## Density of states at the Fermi level, volume per atom, density and Fermi velocity of elemental crystals

The values in the following table are the density of states at the Fermi level, volume per atom, density and Fermi velocity of 7 elemental crystals. I obtained them from TPSS calculations carried out in VASP 6.6.1.

```
crystal,structure,DOS at the Fermi level (states/eV per atom),volume per atom (Å³),density (g/cm³),mean Fermi velocity (×10⁵ m/s)
Al,fcc,0.4,16.1,2.78,14.1
W,fcc,1.4,16.3,18.76,4.4
Ti,fcc,1.6,17.0,4.68,3.5
Nb,fcc,1.5,18.5,8.35,5.1
Ta,fcc,1.2,18.5,16.23,5.8
Sb,Pm-3m,0.5,29.6,6.83,16.2
Bi,Pm-3m,0.6,34.5,10.07,16.8
```

I find the highest density of states at the Fermi level for Ti and the lowest for Al, at 1.6 states/eV per atom and 0.4 states/eV per atom respectively. A higher density of states at the Fermi level mostly goes with a lower Fermi velocity in this table. The Fermi velocity of Bi is higher than that of Al (16.8 ×10⁵ m/s against 14.1 ×10⁵ m/s), even though Bi has the higher density of states at the Fermi level (0.6 states/eV per atom against 0.4 states/eV per atom).